**Worked example: formation energy, density and maximum atomic spin moment of crystals of space group Pmma**

For this exercise we calculated the formation energy, density and maximum atomic spin moment of 6 crystals of space group Pmma with PBE, using the unnamed code, and collected the results in the table.

| crystal | formation energy (eV/atom) | density (g/cm³) | max. spin moment of an atom (μB) |
|---|---|---|---|
| Co2CuGe2 | -0.17 | 8.366 | 0.387 |
| FeCoB2 | -0.37 | 7.201 | 0.927 |
| NbVSe4 | -0.42 | 3.408 | 1.317 |
| TaAl2Co3 | -0.44 | 8.906 | 0.700 |
| TiAl2Co3 | -0.57 | 6.340 | 0.460 |
| NbVO4 | -2.41 | 3.211 | 1.079 |

Of the crystals in the table, TaAl2Co3 has the highest density, 8.906 g/cm³, and NbVO4 has the lowest, 3.211 g/cm³. In most cases, the crystal with the higher density has the smaller maximum atomic spin moment. FeCoB2 and TiAl2Co3 go against this. The density is higher for FeCoB2 (7.201 g/cm³) than for TiAl2Co3 (6.340 g/cm³), whereas the maximum atomic spin moment of FeCoB2, 0.927 μB, is larger than that of TiAl2Co3, 0.460 μB.